# Computed data for point defects in crystals that contain germanium: distance to the site's neighbours, density of states near the Fermi level and change in volume per atom

We calculated the distance to the site's neighbours, density of states near the Fermi level and change in volume per atom of 10 point defects in crystals that contain germanium with r2SCAN in the unnamed code. The table collects the results.

```
crystal     crystal structure                      defect  mean distance to neighbours (Å)  DOS within 0.4 eV of the Fermi level (states/eV per atom)  change in volume (%)
Si4Ge2C                    Cm  Co-doped, cell of 28 atoms                             1.88                                                      0.128                  −2.4
Si2GeSnC2                P3m1                    11.1% Ga                             2.27                                                      0.097                  −0.1
Ge3Sn                    Fmm2  Ga-doped, cell of 32 atoms                             2.48                                                      0.112                  −1.5
Ge5Sn3                     Pm                    8.33% Ga                             2.49                                                      0.102                  −1.5
Ni2Ge                P6_3/mmc  Ga-doped, cell of 36 atoms                             2.52                                                      0.554                  −0.1
FeCo2Ge               Heusler  Sb-doped, cell of 32 atoms                             2.54                                                      0.312                   2.2
WSiGe                    Cmmm                      25% Sn                             2.74                                                      0.156                   4.2
Ti3TaSi3Ge               Pmm2   V-doped, cell of 32 atoms                             2.77                                                      0.529                  −0.6
Ti2SiGe                  C2/m                      25% In                             2.87                                                      0.591                   3.2
Ti3WSi2Ge2                 Pm  Sb-doped, cell of 32 atoms                             2.90                                                      0.528                   1.9
```

Among these crystals, WSiGe with 25% Sn has the largest change in volume per atom, at 4.2 %, and Co-doped Si4Ge2C the smallest change in volume per atom, at −2.4 %. Crystals with a larger distance to the site's neighbours tend to have a larger change in volume per atom.

Compared with WSiGe with 25% Sn, Sb-doped Ti3WSi2Ge2 has the larger distance to the site's neighbours (2.90 Å against 2.74 Å), yet its change in volume per atom is smaller, at 1.9 % against 4.2 %. The same holds for Ge5Sn3 with 8.33% Ga and Si2GeSnC2 with 11.1% Ga: although the distance to the site's neighbours of Ge5Sn3 with 8.33% Ga (2.49 Å) is larger than that of Si2GeSnC2 with 11.1% Ga (2.27 Å), the change in volume per atom of Ge5Sn3 with 8.33% Ga (−1.5 %) is smaller than that of Si2GeSnC2 with 11.1% Ga (−0.1 %). For WSiGe with 25% Sn and V-doped Ti3TaSi3Ge, the distance to the site's neighbours is almost the same (2.74 Å, 2.77 Å), while the change in volume per atom differs clearly (4.2 %, −0.6 %). The mean change in volume per atom is −1.0 % for the 3 crystals that contain tin and 1.2 % for the others.